## Crystals of four elements: calculated minimum optical phonon frequency, volume per atom and shear modulus

Calculations with PET-MAD-S 1.6 in UPET supplied the minimum optical phonon frequency, volume per atom and shear modulus shown here for 14 crystals of four elements.

```
crystal     structure  min. optical phonon at Γ (cm⁻¹)  volume per atom (Å³)  shear modulus (GPa)
CsGeI2Br       P4/mmm                           -119.6                 39.18                11.83
AlGa2Sb2P        P3m1                             47.1                 26.15                32.39
MgZn3Sb2S      P4/mmm                           -151.3                 23.79                20.77
Zn2CdHg2S5       Imm2                             24.1                 23.11                19.97
Cd3PtTeSe3     P4/mmm                            -53.2                 22.79                27.44
ZnGaCuSb2        Pmmm                            -35.0                 21.21                11.06
Li2MoGeSe6        R-3                           -125.1                 20.22                19.97
ZrTiMoSi6          P2                            154.8                 14.46               122.27
HfWSiC            R3m                            120.9                 14.03                90.19
VInPb2O6       P4/mmm                           -468.1                 13.03                45.60
ScAl4InN6        P3m1                             68.9                 11.89                85.23
ZrTa2Mo3C6       P2/m                            -66.1                 10.98                92.17
ZrTi2Nb2N5        R3m                            104.0                 10.56               102.37
Ta2V3CN4           Cm                            146.3                  9.64               229.71
```

Among all entries, Ta2V3CN4 shows the highest shear modulus (229.71 GPa) and ZnGaCuSb2 the lowest (11.06 GPa). In general, a higher shear modulus goes with a smaller volume per atom in this table. AlGa2Sb2P and ZnGaCuSb2 run against this tendency: AlGa2Sb2P has the higher shear modulus of the two (32.39 GPa against 11.06 GPa), yet its volume per atom is larger (26.15 Å³ against 21.21 Å³). The comparison of ZrTiMoSi6 with ScAl4InN6 runs against the tendency too: shear modulus is 122.27 GPa for ZrTiMoSi6 and 85.23 GPa for ScAl4InN6, so ZrTiMoSi6 has the higher shear modulus, but volume per atom is 14.46 Å³ for ZrTiMoSi6 and 11.89 Å³ for ScAl4InN6, which makes it larger for ZrTiMoSi6. Of the entries, 3 contain nitrogen. Their mean shear modulus is 139.10 GPa, against 44.88 GPa for the remainder. Negative entries in the phonon table denote imaginary frequencies, which indicate that the structure is not stable in this form.